Here are density and volume per atom for 13 crystals that contain tantalum. The calculations used WC and were carried out in SIESTA 5.4.2. The mean atomic mass follows directly from the formula of each crystal.

| crystal | density (g/cm³) | mean atomic mass (u) | volume per atom (Å³) |
|---|---|---|---|
| LuTaO4 (P-4m2) | 10.5 | 70.0 | 11.05 |
| Ta2Au2P3Cl3 (Amm2) | 8.6 | 95.5 | 18.49 |
| Ta4GeC3 (P-43m) | 10.8 | 104.1 | 15.99 |
| ScTaPb2O6 (Amm2) | 9.1 | 73.6 | 13.50 |
| TaAl (CsCl type) | 10.5 | 104.0 | 16.37 |
| Ta3W2C5 (C2/m) | 14.9 | 97.1 | 10.79 |
| TaMo2N3 (P-62m) | 11.2 | 69.1 | 10.26 |
| Ta3Al5W2 (P4/mmm) | 10.9 | 104.5 | 15.98 |
| Ta5NbC6 (Cmmm) | 13.4 | 89.1 | 11.02 |
| TaNb3Sb4 (Pmm2) | 9.3 | 118.3 | 21.13 |
| TaNb2N3 (P-62m) | 10.5 | 68.1 | 10.75 |
| LaTaO4 (Cmc2_1) | 7.9 | 64.0 | 13.44 |
| Ta2GeSe (Imm2) | 12.2 | 128.4 | 17.49 |

- The volumes per atom mostly follow the mean atomic masses. A crystal with a higher mean atomic mass usually has a larger volume per atom.
- Ta3Al5W2 and Ta2Au2P3Cl3 run against this tendency. The mean atomic mass of Ta3Al5W2 is higher, at 104.5 u against 95.5 u. Yet its volume per atom is smaller, at 15.98 Å³ against 18.49 Å³.
- Compare Ta2Au2P3Cl3 with Ta3W2C5. Their mean atomic masses nearly match, at 95.5 u and 97.1 u. Their volumes per atom do not, at 18.49 Å³ and 10.79 Å³.
- The volume per atom ranges from 10.26 Å³ for TaMo2N3 to 21.13 Å³ for TaNb3Sb4.